### Surface energy and work function of films that contain copper

I ran 12 films that contain copper through Quantum ESPRESSO 7.5 at the PBE level. The table gives their surface energy and work function.

| crystal | crystal structure | film | surface energy (J/m²) | work function (eV) |
|---|---|---|---|---|
| CuSn4(110) | Ccce | 5.7 Å | 0.342 | 4.2 |
| InCu3O2(100) | P2 | 9.1 Å | 0.404 | 3.9 |
| NaCuAs(11-20) | P6_3/mmc | 4.1 Å | 0.637 | 4.6 |
| Al3Cu(111) | Cu3Au type | 4.5 Å | 0.816 | 4.2 |
| MgCuSn(110) | half-Heusler | 8.8 Å | 0.876 | 4.3 |
| AlCu(10-11) | R-3m | 7.2 Å | 0.925 | 4.3 |
| Zn2CuAg(110) | P4/mmm | 6.4 Å | 0.976 | 4.5 |
| Al2CuAg(100) | Imm2 | 4.4 Å | 1.056 | 4.4 |
| Al5Ni2Cu3(110) | P4/mmm | 4.2 Å | 1.185 | 4.6 |
| CuPt3(110) | Pmmm | 9.0 Å | 1.418 | 5.5 |
| AlCoCu(11-20) | P3m1 | 6.7 Å | 1.429 | 4.4 |
| Cu2Pt(11-20) | CdI2 type | 6.7 Å | 1.759 | 4.7 |

InCu3O2(100) has the smallest work function here, 3.9 eV. At the other end is CuPt3(110), with 5.5 eV. There is a rough trend. A larger work function mostly comes with a higher surface energy. NaCuAs(11-20) and AlCu(10-11) go against this. NaCuAs(11-20) has the larger work function of the two (4.6 eV against 4.3 eV), but its surface energy is lower: 0.637 J/m² against 0.925 J/m².